Table of Debye temperature, entropy at 298 K, density and Grüneisen parameter for crystals of space group P-43m that contain nitrogen

The table below contains 16 crystals of space group P-43m that contain nitrogen, together with their Debye temperature, entropy at 298 K, density and Grüneisen parameter as calculated in UPET 0.3.1 with PET-OMAD-S.

```
crystal,elastic Debye temperature (K),entropy at 298 K (J/(K·mol of atoms)),density (g/cm³),Grüneisen parameter at 300 K
ScB3N4,1019.1,9,3.575,1.42
InB3N4,901.0,10,5.278,1.38
B4AsN3,1149.0,8,4.318,1.27
Ga4PN3,528.0,20,5.476,1.02
In3BN4,505.7,18,6.879,0.99
AlB3N4,1401.5,6,3.439,0.95
GaB3N4,1201.5,7,4.607,0.93
Al3BN4,1086.1,9,3.319,0.90
Ga3BN4,717.0,13,5.863,0.85
In4SbN3,268.6,30,6.654,0.76
Ga4P3N,444.9,25,4.550,0.69
In4AsN3,289.8,28,6.554,0.69
Ga4AsN3,466.0,22,5.937,0.68
Ga4As3N,353.5,30,5.539,0.67
In4As3N,255.3,35,5.898,0.64
Al4P3N,577.0,19,2.564,0.45
```

Crystals with a higher density tend to have a lower Debye temperature. The tendency does not hold for every pair. For GaB3N4, the density is higher than for Al4P3N (4.607 g/cm³ and 2.564 g/cm³), but the Debye temperature is higher (1201.5 K and 577.0 K). A further exception is Ga3BN4. Its density of 5.863 g/cm³ is higher than the 4.550 g/cm³ of Ga4P3N, yet its Debye temperature, 717.0 K, is higher than that of Ga4P3N (444.9 K). Separating the 3 crystals that contain aluminium from the rest gives a mean density of 3.107 g/cm³ for the former and 5.471 g/cm³ for the latter.